For 9 crystals that contain manganese I ran PBE calculations in VASP 6.6.1. The table gives the resulting net spin moment per atom and density. The mean atomic mass follows from the formula alone.

```
crystal	mean atomic mass (u)	net moment per atom (μB)	density (g/cm³)
K2MnTe2 (Ibam)	77.7	1.00	3.434
MnNiH4 (Cmmm)	19.6	0.55	4.724
Mn2CdO4 (Fddd)	40.9	0.00	5.499
Mg3Mn2Cd3O8 (Pmm2)	40.5	0.62	5.810
MnNiO2 (P2/m)	36.4	0.00	6.025
Mn4FeCo4Ni4Cu3 (I4mm)	58.5	1.32	8.404
MnGaCo2 (Heusler)	60.6	1.03	8.626
MnNiPdPt (Pmmm)	103.8	1.21	12.398
Mn6NiPt5 (Pmmm)	113.6	2.20	12.826
```

The density is highest for Mn6NiPt5, with 12.826 g/cm³, and lowest for K2MnTe2, with 3.434 g/cm³. A larger net spin moment per atom tends to go with a higher density, though not in every case. Compare K2MnTe2 and MnNiO2. The net spin moment per atom of K2MnTe2 is larger (1.00 μB against 0.00 μB), but its density, 3.434 g/cm³, is lower than that of MnNiO2, 6.025 g/cm³. I split the table: 5 crystals contain nickel, with a mean density of 8.875 g/cm³. The rest have a mean of 5.842 g/cm³. PBE usually gives volumes slightly larger than measured, and so densities slightly too low.